The band gaps shown for these 8 crystals that contain sulfur come from PBE0 calculations run in the unnamed code. Structural relaxation preceded these calculations and used PBEsol. The mean atomic mass is derived from the formula alone.

| crystal | band gap (eV) | mean atomic mass (u) |
|---|---|---|
| Sn3Pb3SeS5 (Cm) | 0.664 | 101 |
| SnPbTeS (R3m) | 1.036 | 121 |
| Zn5Te3S2 (R3m) | 1.956 | 77 |
| TiZnCu2S4 (I-42m) | 2.393 | 46 |
| CrAgS2 (R3m) | 2.551 | 56 |
| TiZnCu2S4 (Pmn2_1) | 2.586 | 46 |
| ScAgS2 (R3m) | 2.774 | 54 |
| LiCuS (P-42m) | 2.815 | 34 |

A larger band gap mostly goes with a lower mean atomic mass. ScAgS2 has a larger band gap than TiZnCu2S4 (I-42m) (2.774 eV against 2.393 eV). Its mean atomic mass, at 54 u, is nevertheless higher than the 46 u of TiZnCu2S4 (I-42m). At 2.815 eV, the band gap of LiCuS is the largest in the table. That of Sn3Pb3SeS5, at 0.664 eV, is the smallest. For the 3 crystals that contain copper, the mean band gap comes to 2.598 eV. For the others it comes to 1.796 eV.